Using VASP with optB86b-vdW, we calculated the Debye temperature and bulk modulus of 13 crystals of three elements. The table summarises these values.

| crystal | elastic Debye temperature (K) | bulk modulus (GPa) |
|---|---|---|
| BaSnO3 (cubic perovskite) | 499.9 | 145.68 |
| Pb2SeS (R-3m) | 216.1 | 56.06 |
| LiAl2Rh (Heusler) | 483.8 | 123.43 |
| GaAgTe2 (P-4m2) | 166.3 | 45.15 |
| TaMoC2 (P4/mmm) | 624.1 | 336.61 |
| MgZnO2 (P3m1) | 468.1 | 128.76 |
| ScAl3N4 (P-43m) | 732.4 | 180.79 |
| Sc3AlN4 (P-43m) | 536.3 | 155.15 |
| YScN2 (P4/mmm) | 725.6 | 182.48 |
| GaAgSe2 (P-4m2) | 192.2 | 55.60 |
| MoSiGe (P3_212) | 553.0 | 186.46 |
| ZrTaC2 (P4/mmm) | 642.3 | 279.71 |
| ScAlN2 (P-4m2) | 604.5 | 166.46 |

For the bulk modulus, the two extremes are TaMoC2, at 336.61 GPa, and GaAgTe2, at 45.15 GPa. Crystals with a higher Debye temperature mostly have a higher bulk modulus as well, although this is a tendency rather than a strict rule. Not every pair follows this. Although ScAl3N4 has a higher Debye temperature than TaMoC2 (732.4 K against 624.1 K), its bulk modulus is lower (180.79 GPa against 336.61 GPa).